# Table of defect formation energy and outward shift of the neighbours for antimony vacancies

Below are the defect formation energy and outward shift of the neighbours of 11 antimony vacancies. They were calculated with PET-OMat-S. The program was UPET 0.3.1.

```
crystal       crystal structure                                                                 defect  defect formation energy (eV)  mean outward shift of neighbours (Å)
K2NbSbO6                   Pmm2                                           Sb vacancy, cell of 39 atoms                          10.6                                   0.1
SrCu2Sb2                 P4/nmm                             Sb vacancy (4-fold site), cell of 29 atoms                           0.5                                   0.1
Bi2Sb2Te3Se3                  –            Sb vacancy (next to 1 Se and 5 Te), sheet, cell of 19 atoms                           1.5                                   0.1
BiSbS3                        –                                    Sb vacancy, sheet, cell of 19 atoms                           2.9                                   0.0
In8Sb7P                      Cm                             Sb vacancy (site 5 of 7), cell of 31 atoms                           1.9                                  -0.2
Al8Sb3AsP4                  R3m                                           Sb vacancy, cell of 31 atoms                           2.7                                  -0.2
In3Sb2As                   P3m1                             Sb vacancy (site 1 of 2), cell of 23 atoms                           1.9                                  -0.2
AlSb                      I-4m2  Sb vacancy, +1.6% biaxial strain in the (001) plane, cell of 53 atoms                           3.1                                  -0.2
Ga5InSb4As2                P3m1                             Sb vacancy (site 4 of 4), cell of 35 atoms                           2.5                                  -0.3
AlGa4Sb5                    R3m                             Sb vacancy (site 5 of 5), cell of 29 atoms                           3.0                                  -0.3
GaIn2SbAs2                 P3m1                   Sb vacancy (next to 3 Ga and 1 In), cell of 35 atoms                           2.0                                  -0.7
```

In this table, the defect formation energy and the outward shift of the neighbours show no clear relation. The defect energies are for neutral defects. The atoms involved are exchanged with the pure elements.